# Films with (11-20) faces: density of states near the Fermi level, surface energy, band gap and work function

The 16 films with (11-20) faces in this table are compared by density of states near the Fermi level, surface energy, band gap and work function. The calculations used PBEsol and were run in Quantum ESPRESSO 7.5.

| crystal | crystal structure | film | DOS within 0.2 eV of the Fermi level (states/eV per atom) | surface energy (J/m²) | band gap (eV) | work function (eV) |
|---|---|---|---|---|---|---|
| NaMoSO(11-20) | R3m | 7.6 Å | 0.365 | 0.226 | 0.0 | 2.74 |
| Y2In(11-20) | P6_3/mmc | 5.3 Å | 1.641 | 1.012 | 0.0 | 3.31 |
| TiMoC(11-20) | P3m1 | 6.0 Å | 0.885 | 3.362 | 0.0 | 3.58 |
| Nb2AlC(11-20) | P6_3/mmc | 7.7 Å | 0.634 | 2.897 | 0.0 | 3.63 |
| TiAlMoC(11-20) | P-3m1 | 6.0 Å | 0.796 | 2.812 | 0.0 | 3.70 |
| Ti2CN(11-20) | R-3m | 6.0 Å | 0.551 | 3.481 | 0.0 | 3.78 |
| CdPb(11-20) | R-3m | 6.8 Å | 0.453 | 0.386 | 0.0 | 3.79 |
| VSnH(11-20) | P-6m2 | 4.9 Å | 0.689 | 1.371 | 0.0 | 3.86 |
| Nb3VN4(11-20) | P-6m2 | 5.8 Å | 0.719 | 2.801 | 0.0 | 3.93 |
| ScTaC2(11-20) | R-3m | 4.8 Å | 0.480 | 3.633 | 0.0 | 3.95 |
| VN(11-20) | WC type | 9.5 Å | 0.534 | 3.679 | 0.0 | 4.16 |
| Al2Ga2PdGe(11-20) | R3m | 8.6 Å | 0.335 | 0.910 | 0.0 | 4.49 |
| W2MoN3(11-20) | P-6m2 | 8.5 Å | 0.529 | 2.136 | 0.0 | 4.52 |
| TaW2C3(11-20) | P-6m2 | 8.8 Å | 0.523 | 3.730 | 0.0 | 4.53 |
| FePt(11-20) | R-3m | 6.7 Å | 0.989 | 2.327 | 0.0 | 4.75 |
| TiP(11-20) | P6_3/mmc | 3.5 Å | 0.578 | 1.497 | 0.0 | 4.97 |

No crystal in the table exceeds the surface energy of TaW2C3(11-20), which is 3.730 J/m², and none falls below that of NaMoSO(11-20), which is 0.226 J/m². Here the work function and the surface energy do not vary together in any recognizable way. Although the work function of Ti2CN(11-20) (3.78 eV) is close to that of CdPb(11-20) (3.79 eV), the surface energy of Ti2CN(11-20) is 3.481 J/m², clearly different from the 0.386 J/m² of CdPb(11-20). The mean surface energy is 3.319 J/m² for the 6 crystals that contain carbon and 1.635 J/m² for all others.